For 9 films that contain zinc, the table reports the minimum direct gap, electron affinity and ionisation energy. All entries come from PBEsol calculations that we run in GPAW.

```
crystal            crystal structure                    film  minimum direct gap (eV)  electron affinity (eV)  ionisation energy (eV)
Zn2Hg2TeS3(11-20)                  –  8 Å, Te at the surface                     1.47                     4.0                     5.4
Zn2Cd2SeS3(11-20)                  –  8 Å, Se at the surface                     2.13                     3.9                     6.1
MgZnPI(11-20)                   P3m1                   4.3 Å                     2.39                     3.4                     5.6
MgZnCdO3(11-20)                 P3m1                   8.3 Å                     1.28                     4.4                     5.6
ZnCd2SeS2(100)                 I-4m2                   6.1 Å                     1.54                     4.1                     5.6
ZnCdO2(100)                   Pmn2_1                  10.2 Å                     0.68                     5.2                     5.8
Zn3Se2O(110)                       –  12 Å, O at the surface                     0.44                     4.8                     5.2
Mg2ZnO3(001)                  I4/mmm                  19.0 Å                     3.20                     2.3                     4.5
ZnCd2Hg2S5(010)                   Cm                   6.1 Å                     1.44                     4.3                     5.7
```

A larger electron affinity mostly goes with a smaller minimum direct gap in this set. One exception is ZnCd2SeS2(100): its electron affinity is larger than that of Zn2Hg2TeS3(11-20) (4.1 eV against 4.0 eV), yet its minimum direct gap is larger (1.54 eV against 1.47 eV).